Below are the Debye temperature, electron–phonon coupling constant and longitudinal speed of sound of 15 crystals of the Cu3Au type. None of these numbers comes from experiment. They were all calculated in the unnamed plane-wave code at the r2SCAN level.

| crystal | elastic Debye temperature (K) | electron–phonon coupling λ | longitudinal speed of sound (km/s) |
|---|---|---|---|
| TaRh3 | 464 | 0.237 | 5.987 |
| ZrIr3 | 403 | 0.320 | 5.335 |
| LuIn3 | 202 | 0.496 | 3.301 |
| LaIn3 | 224 | 0.594 | 3.595 |
| ScIn3 | 222 | 0.538 | 3.711 |
| Li3Cu | 302 | 0.495 | 4.281 |
| CuAg3 | 265 | 0.170 | 4.079 |
| InPt3 | 263 | 0.431 | 4.177 |
| ZrAl3 | 539 | 0.404 | 7.082 |
| Al3Rh | 464 | 0.300 | 6.604 |
| YIn3 | 227 | 0.497 | 3.674 |
| NbIr3 | 459 | 0.224 | 5.801 |
| YAl3 | 529 | 0.253 | 6.849 |
| AgMo3 | 398 | 0.491 | 5.869 |
| ZnPt3 | 277 | 0.566 | 4.284 |

Now compare Debye temperature and electron–phonon coupling constant. Crystals with a higher Debye temperature mostly have a smaller electron–phonon coupling constant. This is a tendency, not a strict rule. The trend does not hold for every pair. Compare ZrAl3 with CuAg3. The Debye temperature of ZrAl3 is 539 K, that of CuAg3 is 265 K. But the electron–phonon coupling constant of ZrAl3 is larger, at 0.404 against 0.170. Look at one pair: ZrIr3 and AgMo3. The Debye temperature hardly differs (403 K, 398 K). The electron–phonon coupling constant differs a good deal (0.320, 0.491). Take the series ScIn3 0.538, YIn3 0.497, LaIn3 0.594. One element is swapped for the next one down its group. The electron–phonon coupling constant changes, but not in one direction.